Comparing band gap, mean nearest-neighbour distance and surface energy among films that contain indium

The table below lists the calculated band gap, mean nearest-neighbour distance and surface energy of 11 films that contain indium, obtained with LDA in VASP.

| crystal | crystal structure | film | band gap (eV) | mean nearest-neighbour distance (Å) | surface energy (J/m²) |
|---|---|---|---|---|---|
| In3Ni2(0001) | P-3m1 | 10.5 Å | 0.00 | 2.59 | 1.30 |
| In2CuIrSn2(11-20) | R-3m | 4.5 Å | 0.00 | 2.65 | 0.97 |
| InIrBi(110) | half-Heusler | 6.8 Å | 0.00 | 2.72 | 0.97 |
| AlInS3(10-10) | P6_3/mmc | 13.5 Å | 0.76 | 2.38 | 0.52 |
| Al2InAs3(100) | I-4m2 | 8.2 Å | 0.96 | 2.46 | 0.80 |
| Al2Ga2InP5(100) | Imm2 | 7.8 Å | 1.03 | 2.34 | 0.97 |
| AlIn4As2P3(11-20) | R3m | 8.2 Å | 1.15 | 2.48 | 0.71 |
| Ga2InSbAs2(11-20) | P3m1 | 4.2 Å | 1.27 | 2.45 | 0.55 |
| GaInAsN(11-20) | R3m | 3.6 Å | 1.34 | 2.07 | 0.14 |
| In3AsP2(100) | Imm2 | 4.2 Å | 1.55 | 2.49 | 0.61 |
| ScInO3(11-20) | R3c | 8.0 Å | 2.31 | 2.03 | 1.56 |

Looking down the table, the crystals with a larger band gap mostly show a smaller mean nearest-neighbour distance. Still, there are departures from the trend, such as In3AsP2(100) and AlInS3(10-10). Here In3AsP2(100) has the larger band gap, at 1.55 eV against 0.76 eV, while its mean nearest-neighbour distance is larger, at 2.49 Å against 2.38 Å.